### Point defects in crystals that contain aluminium: maximum shift of a host atom and defect formation energy

This table lists 8 point defects in crystals that contain aluminium. For each one it gives the maximum shift of a host atom and defect formation energy. All values were calculated with PET-MAD-S 1.6 in UPET.

| crystal | crystal structure | defect | max. shift of a host atom (Å) | defect formation energy (eV) |
|---|---|---|---|---|
| Li2AlPd | F-43m | Li-on-Pd antisite, cell of 32 atoms | 0.15 | 1.846 |
| SrAl2Si2 | P-3m1 | Al vacancy, cell of 29 atoms | 0.10 | 2.786 |
| Al2GaAs3 | P3m1 | As vacancy (next to 1 Al and 3 Ga), cell of 23 atoms | 0.57 | 3.665 |
| Ti3Al2Mo | P-3m1 | Ti-on-Mo antisite, cell of 54 atoms | 0.06 | 0.689 |
| GaAlP2 | P-4m2 | Ga-on-Al antisite, cell of 32 atoms | 0.00 | 0.431 |
| Al3Ag | Cmmm | Al vacancy (next to 2 Ag and 10 Al), cell of 31 atoms | 0.12 | 0.714 |
| Nb2AlC | P6_3/mmc | Nb-on-Al antisite, cell of 32 atoms | 0.06 | 1.058 |
| Al6Cu5Ir | Pmmm | Cu vacancy (next to 8 Al), cell of 23 atoms | 0.08 | 0.034 |

Which crystal has the largest maximum shift of a host atom? That's the As vacancy in Al2GaAs3, at 0.57 Å. The smallest belongs to the Ga-on-Al antisite in GaAlP2, at 0.00 Å. Put the defect formation energy next to the maximum shift of a host atom. Mostly, when one goes up, so does the other. The trend isn't perfect. Compare the Ti-on-Mo antisite in Ti3Al2Mo with the Cu vacancy in Al6Cu5Ir. Defect formation energy: 0.689 eV and 0.034 eV. Maximum shift of a host atom: 0.06 Å and 0.08 Å. So the Ti-on-Mo antisite in Ti3Al2Mo has the higher defect formation energy, but its maximum shift of a host atom is smaller. The defects are neutral. Their energies are for atoms exchanged with the pure elements.